Table of formation energy and density for crystals of space group R-3m that contain silicon

All values in the table come from LDA calculations in CP2K 2026.2, and they cover the formation energy and density of 12 crystals of space group R-3m that contain silicon.

| crystal | formation energy (eV/atom) | density (g/cm³) |
|---|---|---|
| Si4C | 0.3045 | 2.7 |
| Si4Sn | 0.1110 | 3.5 |
| Si4Ge | 0.0091 | 3.1 |
| MgSiP2 | -0.2402 | 2.9 |
| CoNiSi2Ge2 | -0.2970 | 6.6 |
| CaSi2 | -0.4293 | 2.6 |
| CoNi4Si10 | -0.4309 | 5.1 |
| CoNiSi4 | -0.4894 | 5.2 |
| SiGe5N8 | -0.5774 | 6.4 |
| LaNi2Si | -0.6327 | 7.1 |
| ZnSiN2 | -0.7258 | 6.0 |
| Si3Ge3N8 | -0.8398 | 5.5 |

Where the density is higher, the formation energy tends to be lower. Compare Si4Sn with CaSi2. The density of Si4Sn is higher (3.5 g/cm³ against 2.6 g/cm³), and still its formation energy of 0.1110 eV/atom is higher than that of CaSi2, which is -0.4293 eV/atom. On average, the formation energy is -0.7143 eV/atom for the 3 crystals that contain nitrogen and -0.2328 eV/atom for the others.